### Calculated density, volume per atom and maximum zone-centre phonon frequency without LO shift for crystals that contain germanium

Listed below are 14 crystals that contain germanium together with their density, volume per atom and maximum zone-centre phonon frequency without LO shift. All values were obtained from PBEsol calculations performed in the unnamed plane-wave code.

| crystal | structure | density (g/cm³) | volume per atom (Å³) | max. phonon at Γ, no LO shift (cm⁻¹) |
|---|---|---|---|---|
| BaGe2 | CdI2 type | 5.81 | 26.9 | 212.63 |
| CaCdGeP2 | P6_3mc | 4.21 | 22.7 | 305.17 |
| MgGeP2 | I-42d | 3.01 | 21.9 | 380.48 |
| TaIrGe | half-Heusler | 13.98 | 17.7 | 209.18 |
| GeO2 | P6_222 | 3.52 | 16.4 | 1003.78 |
| PdGe | Pnma | 9.40 | 15.8 | 240.84 |
| HfNiGe | P6_3mc | 11.27 | 15.2 | 262.63 |
| W2Ge3 | I4/mmm | 12.99 | 15.0 | 229.72 |
| Ti2SiGe | C2/m | 5.48 | 14.9 | 351.03 |
| Pd4SiGe | P-6m2 | 10.24 | 14.2 | 294.84 |
| V6GeSn | Pm-3 | 7.44 | 13.9 | 278.44 |
| V3Ge | Pm-3n | 7.19 | 13.0 | 278.89 |
| Sr2MnGeO6 | P-3m1 | 5.36 | 12.4 | 667.52 |
| Al2Ni9Ge | P4/mmm | 8.30 | 10.9 | 341.47 |

Crystals with a higher density tend to have a lower maximum zone-centre phonon frequency without LO shift, although the relation is not strict. Pd4SiGe and BaGe2 run against the tendency: with a density of 10.24 g/cm³ against 5.81 g/cm³, Pd4SiGe has the higher density, whereas its maximum zone-centre phonon frequency without LO shift, 294.84 cm⁻¹ against 212.63 cm⁻¹, is higher. Within the table, the maximum zone-centre phonon frequency without LO shift is highest for GeO2, at 1003.78 cm⁻¹, and lowest for TaIrGe, at 209.18 cm⁻¹.